# Table: density of states near the Fermi level, surface energy and mean nearest-neighbour distance of films that contain lanthanum

The table below gives the density of states near the Fermi level, surface energy and mean nearest-neighbour distance of 11 films that contain lanthanum, all calculated with PBEsol in VASP.

| crystal | crystal structure | film | DOS within 0.2 eV of the Fermi level (states/eV per atom) | surface energy (J/m²) | mean nearest-neighbour distance (Å) |
|---|---|---|---|---|---|
| LaBi(001) | rock salt | 9.8 Å | 0.1 | 0.54 | 3.2300 |
| LaSb2(110) | Cmce | 6.6 Å | 0.4 | 0.78 | 3.0356 |
| LiLaBi2(100) | P4/nmm | 9.1 Å | 0.4 | 0.97 | 2.9247 |
| La2Ni2I(11-20) | P-6m2 | 8.1 Å | 1.1 | 1.02 | 2.6979 |
| LaCu2Sn2(100) | P4/nmm | 8.9 Å | 0.6 | 1.09 | 2.6852 |
| LaZnPd2(10-10) | P6_3/mmc | 3.8 Å | 0.6 | 1.52 | 2.5908 |
| LaNi2As2(101) | I4/mmm | 11.4 Å | 0.7 | 1.17 | 2.4476 |
| LaNi2Si(11-20) | R-3m | 8.0 Å | 0.8 | 1.62 | 2.4467 |
| LaCo2B2(100) | I4/mmm | 5.3 Å | 0.7 | 2.48 | 2.1107 |
| LaNi2B2C(100) | I4/mmm | 3.8 Å | 0.6 | 1.96 | 1.8178 |
| LaC2(001) | I4/mmm | 13.1 Å | 0.3 | 0.90 | 1.7107 |

The surface energy is highest for LaCo2B2(100), at 2.48 J/m², and lowest for LaBi(001), at 0.54 J/m². The table suggests that the surface energy tends to be higher in crystals whose density of states near the Fermi level is higher, at least as a rule. Take La2Ni2I(11-20) and LaNi2B2C(100), which do not fit: the density of states near the Fermi level of La2Ni2I(11-20) is higher (1.1 states/eV per atom, against 0.6 states/eV per atom for LaNi2B2C(100)), whilst its surface energy is lower (1.02 J/m², against 1.96 J/m²).